Data on crystals that contain mercury: elastic constant C33 and formation energy

Calculations with PET-OMAD-S in UPET 0.3.1 provided the elastic constant C33 and formation energy for the 8 crystals that contain mercury in the following table.

```
crystal       structure  C33 (GPa)  formation energy (eV/atom)
Zn3Hg3TeS5         P3m1      111.6                      -0.413
Zn2CdHgSe2S2       P3m1      109.3                      -0.550
Zn4HgTe5            R3m       85.3                      -0.337
Zn2CdHgTe4         P3m1       82.7                      -0.308
Cu2HgSiSe4        I-42m       77.6                      -0.280
Ca2HgH6          I4/mmm       70.6                      -0.256
MgHg4Te4Se          R3m       62.7                      -0.274
Hg5TeSe4          I-4m2       54.8                      -0.182
```

On the whole, the elastic constant C33 runs against the formation energy, with a higher formation energy usually accompanied by a lower elastic constant C33. One case against the tendency: Zn3Hg3TeS5, with a higher formation energy than Zn2CdHgSe2S2 (-0.413 eV/atom against -0.550 eV/atom), has an elastic constant C33 of 111.6 GPa, which is higher than the 109.3 GPa of Zn2CdHgSe2S2. Whether every crystal listed here can actually be made is not something these calculations reveal, and some are known only on paper.